Films with (001) faces that contain carbon compared by density of states near the Fermi level, surface energy, mean nearest-neighbour distance and work function

Each row of the table is one of 10 films with (001) faces that contain carbon, and the columns give the density of states near the Fermi level, surface energy, mean nearest-neighbour distance and work function. These values were obtained by calculation with PBEsol in GPAW.

| crystal | crystal structure | film | DOS within 0.2 eV of the Fermi level (states/eV per atom) | surface energy (J/m²) | mean nearest-neighbour distance (Å) | work function (eV) |
|---|---|---|---|---|---|---|
| SnC(001) | Pnnm | 7.1 Å | 0.275 | 0.728 | 1.812 | 4.528 |
| LaC2(001) | I4/mmm | 6.5 Å | 0.321 | 0.882 | 1.691 | 4.127 |
| Zn2C(001) | P4_2/mnm | 6.6 Å | 0.225 | 1.393 | 1.942 | 5.057 |
| VC(001) | rock salt | 16.5 Å | 0.558 | 1.513 | 2.022 | 4.332 |
| Hf2TaC3(001) | I4/mmm | 20.4 Å | 0.205 | 1.898 | 2.226 | 3.526 |
| HfC(001) | rock salt | 11.5 Å | 0.148 | 1.972 | 2.265 | 4.260 |
| WMoC(001) | P2_1/c | 9.1 Å | 0.614 | 3.486 | 2.068 | 4.355 |
| Mo2C(001) | Pbcn | 7.8 Å | 0.766 | 3.591 | 2.060 | 3.730 |
| Ta2NbC3(001) | Immm | 14.2 Å | 0.422 | 3.718 | 2.175 | 4.214 |
| Ta2NbV2C5(001) | Immm | 23.0 Å | 0.525 | 3.786 | 2.138 | 4.217 |

The highest surface energy belongs to Ta2NbV2C5(001) (3.786 J/m²), the lowest to SnC(001) (0.728 J/m²). There is a tendency here, though not a strict law. A higher surface energy generally goes with a larger mean nearest-neighbour distance. The trend breaks for Mo2C(001) and Hf2TaC3(001): Mo2C(001) has a higher surface energy (3.591 J/m², against 1.898 J/m² for Hf2TaC3(001)), but the mean nearest-neighbour distance of Mo2C(001) is smaller, at 2.060 Å against 2.226 Å. The 3 crystals that contain tantalum have a mean surface energy of 3.134 J/m². For the others the mean is 1.938 J/m².